Crystals of space group Pnma that contain tin: band gap and mean nearest-neighbour distance

VASP was used with PBE for all entries. The table holds band gap and mean nearest-neighbour distance. It covers 10 crystals of space group Pnma that contain tin.

```
crystal  band gap (eV)  mean nearest-neighbour distance (Å)
MgSnO3           1.980                                 2.05
CdSnO3           0.656                                 2.13
Mg2SnS4          2.097                                 2.46
PbSnS3           1.070                                 2.60
Rh2Sn            0.000                                 2.68
KSn3P3           1.075                                 2.68
PdSn             0.000                                 2.70
SrSnSe3          0.428                                 2.81
Ca2Sn            0.000                                 3.22
Ba2Sn            0.000                                 3.55
```

Among these crystals, Ba2Sn has the largest mean nearest-neighbour distance. MgSnO3 has the smallest one. There is an inverse trend here. Where the band gap is larger, the mean nearest-neighbour distance is mostly smaller. An exception is SrSnSe3 compared with Rh2Sn. Its band gap is larger: 0.428 eV versus 0.000 eV. Its mean nearest-neighbour distance is larger: 2.81 Å versus 2.68 Å. The same kind of exception appears with KSn3P3 and CdSnO3. KSn3P3 has the larger band gap of the two. It has 1.075 eV, and CdSnO3 has 0.656 eV. The mean nearest-neighbour distance of KSn3P3 is nonetheless larger. KSn3P3 has 2.68 Å, and CdSnO3 has 2.13 Å.